Crystals of three elements: formation energy, minimum direct gap and density

This table contains 10 crystals of three elements. Their formation energy, minimum direct gap and density were not taken from experiment but calculated with rVV10 in the unnamed code. No calculation is required for the mean atomic mass, which is fixed by the formula.

| crystal | structure | mean atomic mass (u) | formation energy (eV/atom) | minimum direct gap (eV) | density (g/cm³) |
|---|---|---|---|---|---|
| H6C8S | P2_1 | 9 | -0.088 | 2.599 | 1.45 |
| MgIn2O4 | spinel | 45 | -2.025 | 1.659 | 5.67 |
| H6Se4C13 | P-1 | 21 | 0.167 | 1.556 | 2.54 |
| GaInO3 | Cmc2_1 | 47 | -1.775 | 1.233 | 5.96 |
| Te4H6C13 | P-1 | 29 | 0.262 | 1.200 | 3.04 |
| Ge2SeS | Pmn2_1 | 64 | -0.344 | 1.145 | 4.51 |
| BiTeCl | P6_3mc | 124 | -0.683 | 1.008 | 6.13 |
| ZrPtS4 | P2/m | 69 | -0.994 | 0.834 | 5.43 |
| Ga2Ge2O5 | P-3m1 | 41 | -1.319 | 0.800 | 5.51 |
| GeSnTe2 | Pmn2_1 | 112 | -0.171 | 0.380 | 5.79 |

The minimum direct gap and the mean atomic mass largely run in opposite directions: the higher the mean atomic mass, the smaller the minimum direct gap in most cases. One deviation is found for Ge2SeS and Ga2Ge2O5. The mean atomic mass is 64 u for Ge2SeS and 41 u for Ga2Ge2O5, while the minimum direct gap is 1.145 eV and 0.800 eV, so the minimum direct gap of Ge2SeS is larger despite its higher mean atomic mass.